In this example, 10 crystals that contain sodium are compared. Their effective electron mass and density were calculated with PBEsol, using the unnamed code.

```
crystal       structure  electron mass (mₑ)  density (g/cm³)
Na7Ag2P3           C2/m                 0.3             1.80
NaLiCO3            C2/m                 0.7             2.30
Na5BrCl4         I4/mmm                 0.4             2.45
Na3Sb          P6_3/mmc                 0.1             2.74
Na3Ag2Cl5          Immm                 0.3             3.63
NaSb             P2_1/c                 0.2             4.13
BaNa2SiTe4        I-42m                 0.4             4.43
Na2La2Ti3O10     I4/mmm                 0.6             5.00
ThNaCuS3           Cmcm                 1.1             5.24
NaScZn4N4          P2/m                 0.1             5.70
```

From these values, no clear connection between effective electron mass and density can be drawn.